The table lists the minimum direct gap, electron affinity and ionisation energy of 6 films that contain selenium. The values were calculated with PBEsol in CP2K 2026.2. The calculations used structures relaxed beforehand with HSE06.

| crystal | crystal structure | film | minimum direct gap (eV) | electron affinity (eV) | ionisation energy (eV) |
|---|---|---|---|---|---|
| SrAlGaSe4(100) | P4/nbm | 7.7 Å | 2.39 | 3.9 | 6.210 |
| CdHg2Se2S(100) | Cmc2_1 | 12.8 Å | 0.77 | 4.7 | 5.490 |
| La2SeNF(110) | C2/m | 11.4 Å | 2.04 | 2.6 | 4.519 |
| Cd4HgTe4Se(100) | Imm2 | 4.5 Å | 1.97 | 3.4 | 5.400 |
| ZnCd4Te4Se(100) | I-4m2 | 6.7 Å | 1.30 | 3.9 | 5.199 |
| ZnAl4As4Se(11-20) | R3m | 8.0 Å | 1.42 | 4.0 | 5.289 |

The minimum direct gap and the electron affinity tend to move in opposite directions. A larger minimum direct gap usually goes with a smaller electron affinity. Compare SrAlGaSe4(100) and Cd4HgTe4Se(100). The minimum direct gap is 2.39 eV for SrAlGaSe4(100) and 1.97 eV for Cd4HgTe4Se(100). The electron affinity is 3.9 eV for SrAlGaSe4(100) and 3.4 eV for Cd4HgTe4Se(100). So SrAlGaSe4(100) has the larger minimum direct gap but the larger electron affinity. Among these crystals, the electron affinity is largest for CdHg2Se2S(100) and smallest for La2SeNF(110). The values are 4.7 eV and 2.6 eV.